# Net spin moments per atom of crystals that contain vanadium

Listed below are 10 crystals that contain vanadium together with their net spin moments per atom. The values come from LDA calculations performed in SIESTA. All calculations start from structures relaxed with PBE. Of the quantities listed, the mean atomic mass is the one determined by the formula and not by the calculations.

| crystal | structure | net moment per atom (μB) | mean atomic mass (u) |
|---|---|---|---|
| YZr2V | P3m1 | 0.34 | 81 |
| VMoSe4 | Cmmm | 0.05 | 77 |
| VPbS3 | P6_3/mmc | 0.08 | 71 |
| VCoCu | I4mm | 0.00 | 58 |
| Sr2TaVO6 | P4/mmm | 0.18 | 50 |
| VCrS2O2 | Cmmm | 0.49 | 33 |
| V2O3 | R-3c | 0.42 | 30 |
| VO2 | rutile | 0.33 | 28 |
| TiVO4 | Pc | 0.16 | 27 |
| LiVO2 | I4_1/amd | 0.00 | 22 |

The net spin moments per atom and mean atomic masses listed here do not follow each other in any evident way.